## Summary of minimum direct gap, Debye temperature, shear modulus and Poisson's ratio across crystals of two elements

Below are 14 crystals of two elements with their minimum direct gap, Debye temperature, shear modulus and Poisson's ratio. All values were calculated with PBEsol in VASP.

```
crystal            minimum direct gap (eV)  elastic Debye temperature (K)  shear modulus (GPa)  Poisson's ratio
SiO2 (P4_2/mnm)                       5.32                        1170.20                  211             0.21
RbCl (rock salt)                      4.89                         174.07                    8             0.28
Li2S (P6_3/mmc)                       3.48                         515.35                   25             0.25
KC (Immm)                             3.22                         239.47                    7             0.34
SiS2 (Cc)                             2.72                         319.22                   17             0.23
BaO (NiAs type)                       2.44                         267.03                   30             0.33
ZnS (zinc blende)                     2.09                         356.30                   35             0.31
AgH (wurtzite)                        1.97                         257.80                   24             0.38
WN2 (P6_3/mmc)                        1.75                         685.27                  239             0.24
Y2O3 (P-4m2)                          1.61                         419.66                   48             0.32
AgI (zinc blende)                     1.20                         109.98                    6             0.41
GaP (R-3m)                            1.15                         432.19                   53             0.22
Sr2Si (Pnma)                          0.25                         238.00                   18             0.25
SiSn (I2_12_12_1)                     0.20                         314.38                   37             0.25
```

Comparing minimum direct gap with Debye temperature across these crystals, I find no recognisable pattern. Although SiS2 and SiSn share nearly the same Debye temperature, 319.22 K against 314.38 K, the minimum direct gap of SiS2 is 2.72 eV and that of SiSn is 0.20 eV, a clear difference. SiO2 has the largest minimum direct gap in the table, at 5.32 eV, and SiSn the smallest, at 0.20 eV.